Calculations with LDA, carried out in GPAW, provide the elastic constant C44 and mean nearest-neighbour distance of the 7 crystals of space group P3m1 listed in the table below.

```
crystal   C44 (GPa)  mean nearest-neighbour distance (Å)
ScAlGaN3      143.8                                 2.09
MgZnSe2        16.1                                 2.44
Al3AsP2        39.7                                 2.37
Cd2TeSe        12.8                                 2.64
Al3SbAs2       32.0                                 2.47
GaAlAs2        33.3                                 2.44
YScAlN3       134.7                                 2.19
```

A tendency can be observed for the elastic constant C44 to be lower in crystals whose mean nearest-neighbour distance is larger, though not without exceptions. Al3SbAs2 departs from this tendency: its mean nearest-neighbour distance is larger than that of MgZnSe2 (2.47 Å against 2.44 Å), yet its elastic constant C44 is higher (32.0 GPa against 16.1 GPa).